Calculated band gaps for crystals of space group P3m1 that contain sulfur

Listed here are 12 crystals of space group P3m1 that contain sulfur together with their band gaps. The values come from rev-vdW-DF2 calculations run in CP2K. Structural relaxation was done beforehand, with r2SCAN+D3(BJ). The mean atomic mass comes from the formula of each crystal rather than from the calculations.

| crystal | mean atomic mass (u) | band gap (eV) |
|---|---|---|
| Sn2SeS3 | 68.8 | 0.679 |
| HfSn2Se2S4 | 78.0 | 0.651 |
| Hf4SeS7 | 84.8 | 0.628 |
| Sn4SeS7 | 64.9 | 0.573 |
| ZrSn2Se2S4 | 68.3 | 0.541 |
| Hf2Se3S | 104.3 | 0.476 |
| ZrSnSeS3 | 64.2 | 0.430 |
| ZrHf2Se3S3 | 86.8 | 0.170 |
| Pt2Te2SeS | 126.1 | 0.000 |
| Nb3ReSe4S4 | 75.8 | 0.000 |
| Sn4TeSe4S3 | 84.5 | 0.000 |
| Ti4SeS7 | 41.2 | 0.000 |

Knowing the mean atomic mass of a crystal here says little about its band gap. The mean band gap is 0.479 eV among the 6 crystals that contain tin and 0.212 eV among those that do not.